Each row of the table is one of 7 point defects in crystals that contain zirconium. The distance to the site's neighbours, density of states near the Fermi level and change in volume per atom are given for each. The calculations used PBEsol and were run in the unnamed plane-wave code.

| crystal | crystal structure | defect | mean distance to neighbours (Å) | DOS within 0.4 eV of the Fermi level (states/eV per atom) | change in volume (%) |
|---|---|---|---|---|---|
| Zr3O | P6_322 | Se-doped, cell of 24 atoms | 2.5460 | 0.71 | 4.97 |
| ZrTiN2 | C2 | W-doped, cell of 32 atoms | 2.1716 | 0.39 | 0.21 |
| Zr4HfN4 | I4/m | Ta-doped, cell of 36 atoms | 2.2073 | 0.39 | -0.70 |
| ZrHfV4 | F-43m | W-doped, cell of 24 atoms | 2.9678 | 1.64 | -1.54 |
| ZrN | rock salt | 12.5% Li | 2.2923 | 0.26 | -1.64 |
| Zr2Al4C5 | R-3m | B-doped, cell of 33 atoms | 2.0840 | 0.22 | 1.35 |
| ZrHfN2 | P-6m2 | 5.56% C | 2.2627 | 0.25 | 0.43 |

The density of states near the Fermi level and the distance to the site's neighbours tend to rise together in this table. A crystal with a higher density of states near the Fermi level will most often have a larger distance to the site's neighbours. A few may break the pattern. Not every pair follows the trend. For W-doped ZrTiN2 the density of states near the Fermi level is 0.39 states/eV per atom and the distance to the site's neighbours is 2.1716 Å. For ZrHfN2 with 5.56% C they are 0.25 states/eV per atom and 2.2627 Å. So W-doped ZrTiN2 has the higher density of states near the Fermi level, but its distance to the site's neighbours is smaller. Compare two groups. Group one: the 4 crystals that contain nitrogen, with a mean density of states near the Fermi level of 0.32 states/eV per atom. Group two: the rest, with 0.86 states/eV per atom. Which crystal has the highest density of states near the Fermi level? It is W-doped ZrHfV4, at 1.64 states/eV per atom. The lowest belongs to B-doped Zr2Al4C5, at 0.22 states/eV per atom.